# The density of states near the Fermi level, change in volume per atom and distance to the site's neighbours of point defects in crystals that contain ruthenium, as calculated

The following table holds calculated values of the density of states near the Fermi level, change in volume per atom and distance to the site's neighbours for 8 point defects in crystals that contain ruthenium. The calculations were done with r2SCAN in the unnamed code.

| crystal | crystal structure | defect | DOS within 0.4 eV of the Fermi level (states/eV per atom) | change in volume (%) | mean distance to neighbours (Å) |
|---|---|---|---|---|---|
| CaRuO3 | P6_322 | Y-doped, cell of 30 atoms | 0.565 | -0.68 | 2.29 |
| Ru2B3 | P6_3/mmc | Ni-doped, cell of 40 atoms | 0.219 | -0.57 | 2.13 |
| ThRu2Ge2 | I4/mmm | As-doped, cell of 25 atoms | 0.423 | -0.04 | 2.47 |
| Pt3Ru2 | R-3m | Ag-doped, cell of 35 atoms | 0.990 | 0.25 | 2.80 |
| NbRu3 | Cu3Au type | 25% Zr | 1.063 | 1.47 | 2.81 |
| Ru | hcp | 6.25% Ag | 0.903 | 1.48 | 2.73 |
| Ru2O3 | C2/c | 16.7% F | 0.462 | 3.95 | 2.19 |
| RuWO4 | P-42_1m | P-doped, cell of 24 atoms | 0.209 | 4.56 | 2.13 |

The density of states near the Fermi level ranges from 0.209 states/eV per atom for P-doped RuWO4 to 1.063 states/eV per atom for NbRu3 with 25% Zr. Where the density of states near the Fermi level is higher, the distance to the site's neighbours is mostly larger too. Against this tendency, Y-doped CaRuO3 has a higher density of states near the Fermi level than As-doped ThRu2Ge2 (0.565 states/eV per atom against 0.423 states/eV per atom) and still a smaller distance to the site's neighbours (2.29 Å against 2.47 Å).